Maximum zone-centre phonon frequency without LO shift and density of states near the Fermi level for crystals that contain phosphorus

Listed here are 14 crystals that contain phosphorus with their maximum zone-centre phonon frequency without LO shift and density of states near the Fermi level. I obtained every value from LDA calculations run in SIESTA.

```
crystal            max. phonon at Γ, no LO shift (cm⁻¹)  DOS within 0.2 eV of the Fermi level (states/eV per atom)
AlBPN (P3m1)                                     895.10                                                      0.131
Ba2TaPO6 (P4/mmm)                                647.28                                                      0.056
TaP (WC type)                                    371.78                                                      0.152
CsRe2P2 (I4/mmm)                                 399.16                                                      0.719
In2PN (P3m1)                                     493.34                                                      0.122
InP (rock salt)                                  174.92                                                      0.536
BaInP (P6_3/mmc)                                 233.61                                                      0.435
RhP4 (Immm)                                      296.73                                                      0.313
MgAuP (P-62m)                                    328.85                                                      0.136
GaInSbP (P3m1)                                   313.05                                                      0.164
Ga2PN (P3m1)                                     574.09                                                      0.084
AlSbP2 (R3m)                                     483.95                                                      0.171
Mg2PbP2 (P-4m2)                                  268.88                                                      0.451
MgHg2AsP (P3m1)                                  210.26                                                      0.206
```

On the whole, the maximum zone-centre phonon frequency without LO shift falls as the density of states near the Fermi level rises, though not for every pair. CsRe2P2 goes against this. Its density of states near the Fermi level is higher than that of MgHg2AsP (0.719 states/eV per atom against 0.206 states/eV per atom), yet its maximum zone-centre phonon frequency without LO shift is higher (399.16 cm⁻¹ against 210.26 cm⁻¹). Mean density of states near the Fermi level: 0.112 states/eV per atom for the 3 crystals that contain nitrogen, 0.304 states/eV per atom for the rest.